## Young's modulus and elastic constant C11 in crystals that contain oxygen, calculated values

Listed below are 11 crystals that contain oxygen with their Young's modulus and elastic constant C11, all calculated in MACE with MACE-MPA-0.

| crystal | structure | Young's modulus (GPa) | C11 (GPa) |
|---|---|---|---|
| K2TaVO6 | Fm-3m | 268.0 | 341.3 |
| BaSrTi2O6 | Fm-3m | 267.2 | 299.5 |
| ZrTiO4 | R-3m | 226.0 | 348.9 |
| AlPb2SbO6 | P4/mmm | 219.7 | 263.2 |
| HfMo2SnO8 | P-4m2 | 209.6 | 389.5 |
| LaYH2O2 | P4/nmm | 148.3 | 182.1 |
| MgAl4PbO8 | F-43m | 132.5 | 213.9 |
| SnPbB2O6 | R-3 | 122.0 | 222.0 |
| Mg3MnZn2O6 | P3m1 | 106.7 | 185.4 |
| ZnIn2SiO6 | P-6m2 | 83.4 | 194.9 |
| Sr3ZnO | Pm-3m | 55.3 | 53.7 |

K2TaVO6 has the highest Young's modulus in the table (268.0 GPa). The lowest belongs to Sr3ZnO (55.3 GPa). The Young's modulus and the elastic constant C11 mostly rise together across the table.

BaSrTi2O6 has a higher Young's modulus than HfMo2SnO8 (267.2 GPa against 209.6 GPa). Its elastic constant C11, at 299.5 GPa, is nevertheless lower than the 389.5 GPa of HfMo2SnO8. Likewise, LaYH2O2 does not follow the tendency relative to SnPbB2O6. Its Young's modulus is higher (148.3 GPa against 122.0 GPa), and its elastic constant C11 is nevertheless lower (182.1 GPa against 222.0 GPa). For the 3 crystals that contain zinc, the mean Young's modulus comes to 81.8 GPa. For the others it comes to 199.2 GPa.

Some of these crystals exist only on paper, and calculations of this kind do not show which of them can be made.